Using VASP 6.6.1 at the PBE+D3(BJ) level, the maximum atomic spin moment, formation energy and lattice parameter a were computed for 7 crystals of space group P3m1 that contain selenium, and the table below reports them.

| crystal | max. spin moment of an atom (μB) | formation energy (eV/atom) | a (Å) |
|---|---|---|---|
| VSn2Te3Se3 | 1.532 | -0.2508 | 3.83 |
| Zr2VTe3Se3 | 1.331 | -0.8720 | 3.70 |
| V2Sn2SeS7 | 1.206 | -0.6340 | 3.49 |
| Ti2VTe3Se3 | 1.052 | -0.7654 | 3.54 |
| VW3Se8 | 0.812 | -0.5844 | 3.29 |
| TiVSeS3 | 0.750 | -1.0287 | 3.26 |
| NbReSe3S | 0.196 | -0.5545 | 3.35 |

Looking at the lattice parameter a column, VSn2Te3Se3 stands at the top with 3.83 Å, whereas TiVSeS3, at 3.26 Å, has the smallest lattice parameter a of the table. In general, a larger maximum atomic spin moment goes along with a larger lattice parameter a in these crystals, with some exceptions. Not every pair fits the tendency. The maximum atomic spin moment of V2Sn2SeS7 (1.206 μB) is larger than that of Ti2VTe3Se3 (1.052 μB), but the lattice parameter a of V2Sn2SeS7, 3.49 Å, is smaller than the 3.54 Å found for Ti2VTe3Se3. A mean lattice parameter a of 3.69 Å is found for the 3 crystals that contain tellurium, and one of 3.35 Å for the remaining crystals.